## The defect formation energy, outward shift of the neighbours and maximum shift of a host atom of some zinc vacancies

Below are 11 zinc vacancies. Their defect formation energy, outward shift of the neighbours and maximum shift of a host atom come from calculations with r2SCAN in VASP 6.6.1.

```
crystal     crystal structure                                               defect  defect formation energy (eV)  mean outward shift of neighbours (Å)  max. shift of a host atom (Å)
ZnCr2Se4               spinel                         Zn vacancy, cell of 27 atoms                           2.3                                −0.036                            0.1
MgZnO2                   R-3m                         Zn vacancy, cell of 27 atoms                           5.5                                 0.136                            0.1
Zn4Si3GeN8                 P1           Zn vacancy (site 1 of 4), cell of 31 atoms                           5.2                                 0.125                            0.2
MgZn4CdO6                P3m1           Zn vacancy (site 3 of 4), cell of 35 atoms                           5.8                                 0.325                            0.4
ZnS                  wurtzite                         Zn vacancy, cell of 35 atoms                           2.6                                −0.021                            0.1
Zn2SeS                    R3m  Zn vacancy (next to 3 S and 1 Se), cell of 27 atoms                           4.1                                −0.022                            0.1
ZnSnN2                    R3m                         Zn vacancy, cell of 27 atoms                           4.6                                 0.183                            0.2
Mg4ZnO5                  R-3m                         Zn vacancy, cell of 39 atoms                           6.0                                 0.076                            0.1
ZnCd3S4                 P-43m                         Zn vacancy, cell of 31 atoms                           4.8                                 0.000                            0.1
K4ZnP2                   R-3m                         Zn vacancy, cell of 27 atoms                           2.1                                −1.005                            1.7
SrZn2P2                 P-3m1                         Zn vacancy, cell of 29 atoms                           2.7                                 0.038                            0.1
```

There is a trend in the table. Crystals with a larger outward shift of the neighbours tend to have a higher defect formation energy. The trend does not hold for the Zn vacancy in ZnSnN2 and the Zn vacancy in Mg4ZnO5. The Zn vacancy in ZnSnN2 has an outward shift of the neighbours of 0.183 Å and the Zn vacancy in Mg4ZnO5 one of 0.076 Å. Still, the defect formation energy of the Zn vacancy in ZnSnN2 is lower: 4.6 eV against 6.0 eV. The largest outward shift of the neighbours belongs to the Zn vacancy in MgZn4CdO6, with 0.325 Å. The smallest outward shift of the neighbours belongs to the Zn vacancy in K4ZnP2, with −1.005 Å. The defects carry no charge. Their energies count atoms as exchanged with the pure elements.